### Band gap and ionisation energy of films that contain germanium

The following table gathers 6 films that contain germanium, together with their band gap and ionisation energy as calculated at the PBE+rVV10L level in VASP. The crystal structures used here had been relaxed beforehand with PBEsol.

```
crystal,crystal structure,film,band gap (eV),ionisation energy (eV)
Ge2Sb2Te5(010),Cm,6.0 Å,0.51,4.318
SiGe3Sn2(100),Imm2,"8.3 Å, H-capped",0.44,4.405
BeGeAs2(11-20),R3m,7.6 Å,0.22,4.965
MgGeO3(0001),R-3,13.8 Å,3.76,5.823
GeO2(001),rutile,7.2 Å,0.58,7.014
ZrGeO4(001),I4_1/a,7.9 Å,3.83,7.537
```

The ionisation energy ranges from 4.318 eV for Ge2Sb2Te5(010) up to 7.537 eV for ZrGeO4(001). As a rule, though not without exceptions, the crystals whose ionisation energy is higher are also those whose band gap is larger. You can see an exception in BeGeAs2(11-20) and Ge2Sb2Te5(010): BeGeAs2(11-20) has the higher ionisation energy of the two, 4.965 eV compared with 4.318 eV, and still its band gap (0.22 eV) is smaller than that of Ge2Sb2Te5(010) (0.51 eV). For the 3 crystals in the table that contain oxygen, the ionisation energy averages 6.791 eV. The other crystals have a mean ionisation energy of 4.563 eV.